For 12 point defects in crystals that contain tellurium, the maximum gap near the Fermi level, change in volume per atom and distance to the site's neighbours were calculated with LDA in CP2K 2026.2 and are given below.

```
crystal      crystal structure                                           defect  max. gap near the Fermi level (eV)  change in volume (%)  mean distance to neighbours (Å)
ScGe2SbTe5                P3m1                                           20% Cl                               0.267                −2.141                            2.871
NaBiTe2                    R3m                                         12.5% Mg                               0.645                −1.623                            2.810
Te4S5                       P1                                         6.25% Sb                               0.340                −0.507                            2.539
Zn6Te5Se                  P31m                                         16.7% In                               0.651                 6.017                            2.860
K4TeSe                    R-3m                                          14.3% I                               1.849                 2.992                            3.562
Zn3HgTe4                  Amm2                                         6.25% Sb                               0.511                −0.281                            2.609
GeBi4Te7                 P-3m1                       Si-doped, cell of 36 atoms                               0.221                −2.043                            2.794
MoTeSe                   P-6m2                                         12.5% As                               0.276                −1.636                            2.531
MgZn3Hg2Te6                 Cm                                         16.7% As                               0.244                −4.129                            2.522
Bi3SbTe6                   R3m                                         16.7% As                               0.208                −5.729                            2.839
Ge6Te5S                     P1                       Cu-doped, cell of 24 atoms                               0.290                −3.099                            2.860
Ge2TeSe                     Cm  11.1% Bi, −1% biaxial strain in the (010) plane                               0.326                −0.115                            2.924
```

The maximum gap near the Fermi level follows the change in volume per atom in most cases: a larger change in volume per atom, a larger maximum gap near the Fermi level. Ge2TeSe with 11.1% Bi has a larger change in volume per atom than NaBiTe2 with 12.5% Mg, −0.115 % against −1.623 %, but a smaller maximum gap near the Fermi level, 0.326 eV against 0.645 eV. This runs against the trend.

The maximum gap near the Fermi level ranges from 0.208 eV for Bi3SbTe6 with 16.7% As to 1.849 eV for K4TeSe with 14.3% I. Of the entries, 4 contain selenium. Their mean maximum gap near the Fermi level is 0.775 eV, compared with 0.341 eV for the remainder.